## Survey of effective hole mass and minimum direct gap across crystals of three elements

The 7 crystals of three elements considered here were each calculated with LDA, using GPAW, and their effective hole mass and minimum direct gap are collected in the table. All structures were first relaxed using PBEsol, and the present calculations were performed on these relaxed structures.

| crystal | structure | hole mass (mₑ) | minimum direct gap (eV) |
|---|---|---|---|
| AlInO3 | R3c | 2.628 | 2.4 |
| NbInO4 | P-4m2 | 1.552 | 2.3 |
| Hf3SnO8 | I-42m | 1.439 | 3.7 |
| Mg3H2Cl4 | I4/mmm | 0.835 | 3.5 |
| Zn3CdTe4 | P-43m | 0.160 | 0.9 |
| TlPbBr3 | cubic perovskite | 0.117 | 1.3 |
| GaAlSb2 | P-4m2 | 0.079 | 0.4 |

A positive relation between minimum direct gap and effective hole mass is apparent. Crystals whose minimum direct gap is larger generally have a larger effective hole mass, though not in every case. One departure from the trend concerns Hf3SnO8 and AlInO3. With 3.7 eV against 2.4 eV, Hf3SnO8 has the larger minimum direct gap, but its effective hole mass (1.439 mₑ) is smaller than that of AlInO3 (2.628 mₑ). Hf3SnO8 shows the largest minimum direct gap in the set, 3.7 eV, while the smallest minimum direct gap, 0.4 eV, is found for GaAlSb2.